We calculated bulk modulus and elastic constant C11 for 13 crystals that contain iridium. All values come from r2SCAN calculations carried out in VASP 6.6.1.

| crystal | structure | bulk modulus (GPa) | C11 (GPa) |
|---|---|---|---|
| ThIr2 | cubic Laves | 218.0 | 296 |
| TaIr3 | Cu3Au type | 351.7 | 576 |
| PtIrSi | half-Heusler | 259.9 | 491 |
| HfIr3 | Cu3Au type | 304.5 | 454 |
| Co3IrSi4 | R3 | 249.9 | 388 |
| VIr | P4/mmm | 298.0 | 525 |
| IrO2 | rutile | 297.6 | 333 |
| IrSn2 | fluorite | 131.2 | 186 |
| Ir3Pb2Se2 | R-3m | 93.7 | 184 |
| Pd3Ir | Cu3Au type | 232.0 | 314 |
| Al4GaIr5 | P4/mmm | 252.1 | 353 |
| HfIr | P4/mmm | 224.5 | 320 |
| Ir2P | antifluorite | 303.1 | 637 |

In bulk modulus, the table spans from Ir3Pb2Se2, at 93.7 GPa, up to TaIr3, at 351.7 GPa. Crystals with a higher bulk modulus tend to have a higher elastic constant C11 as well, though not in every case. A departure from this pattern is seen for HfIr3 and VIr. Their bulk moduli are 304.5 GPa and 298.0 GPa, so HfIr3 has the higher bulk modulus, but the elastic constants C11 are 454 GPa and 525 GPa, so the elastic constant C11 of HfIr3 is lower. IrO2 and Ir2P have nearly the same bulk modulus (297.6 GPa and 303.1 GPa), yet their elastic constants C11 differ clearly: 333 GPa and 637 GPa.